# Crystals of two elements compared by volume per atom and density

Below are volume per atom and density for 7 crystals of two elements. All values come from AM05 calculations run in SIESTA 5.4.2.

```
crystal    structure  volume per atom (Å³)  density (g/cm³)
GeSn     zinc blende                29.295            5.423
AlAs     zinc blende                23.303            3.631
RuSe2           Pa-3                17.630            8.132
Zn3Sn         I4/mmm                16.753            7.802
RhRu5          P-3m1                13.394           12.568
Ni3Si2         P-6m2                11.622            6.637
SiC           P6_3mc                10.441            3.189
```

The density ranges from 3.189 g/cm³ for SiC to 12.568 g/cm³ for RhRu5. No consistent trend connects the volumes per atom to the densities in this set. For each crystal, density is mean atomic mass divided by volume per atom. The mass is taken in u and the volume in Å³, and a factor of 1.6605 converts to g/cm³.